**Lattice parameter c, volume per atom and density of crystals of the WC type**

Lattice parameter c, volume per atom and density, calculated with WC in GPAW, for 8 crystals of the WC type. Values are below.

| crystal | c (Å) | volume per atom (Å³) | density (g/cm³) |
|---|---|---|---|
| NbC | 2.8588 | 11.34 | 7.7 |
| NbS | 3.2877 | 15.22 | 6.8 |
| TaN | 2.8764 | 10.69 | 15.1 |
| AgPt | 4.7591 | 15.78 | 15.9 |
| BP | 2.6519 | 10.28 | 3.4 |
| WC | 2.8308 | 10.33 | 15.7 |
| TaAs | 3.4632 | 17.17 | 12.4 |
| TaP | 3.3206 | 15.61 | 11.3 |

Most crystals here follow one pattern. The larger the volume per atom, the larger the lattice parameter c. A few break it. NbC is an exception with respect to TaN. Its volume per atom is larger (11.34 Å³ against 10.69 Å³), but its lattice parameter c is smaller (2.8588 Å against 2.8764 Å). TaAs has the largest volume per atom in the table, 17.17 Å³. BP has the smallest, 10.28 Å³.